For 8 crystals of space group R3 that contain silicon, the table gives the densities of states near the Fermi level as calculated with PBEsol. The calculations were run in SIESTA. I added the mean atomic mass for comparison. It comes from the formula, not from the calculations.

| crystal | DOS within 0.2 eV of the Fermi level (states/eV per atom) | mean atomic mass (u) |
|---|---|---|
| Cu2SiSnO6 | 0.57 | 37.0 |
| CoNi3Si4 | 0.27 | 43.4 |
| Co3NiSi4 | 0.39 | 43.5 |
| Co3RuSi4 | 0.63 | 48.8 |
| Ni4Si3Ge | 0.35 | 49.0 |
| Co3PdSi4 | 0.42 | 49.4 |
| Ni3PtSi4 | 0.38 | 60.4 |
| Co3PtSi4 | 0.43 | 60.5 |

Of all the crystals here, Co3RuSi4 has the highest density of states near the Fermi level (0.63 states/eV per atom), while CoNi3Si4 has the lowest (0.27 states/eV per atom). Knowing the mean atomic mass of one of these crystals doesn't tell you much about its density of states near the Fermi level.

The density of states near the Fermi level rises steadily along the series Co3NiSi4 0.39 states/eV per atom, Co3PdSi4 0.42 states/eV per atom, Co3PtSi4 0.43 states/eV per atom, in which one element descends its group of the periodic table. With mean atomic masses of 48.8 u and 49.4 u, Co3RuSi4 and Co3PdSi4 hardly differ in this respect. In density of states near the Fermi level, though, they are clearly apart: 0.63 states/eV per atom for Co3RuSi4 and 0.42 states/eV per atom for Co3PdSi4. If you separate the 4 crystals that contain nickel from the others, the mean density of states near the Fermi level comes to 0.35 states/eV per atom for them and 0.51 states/eV per atom for the rest.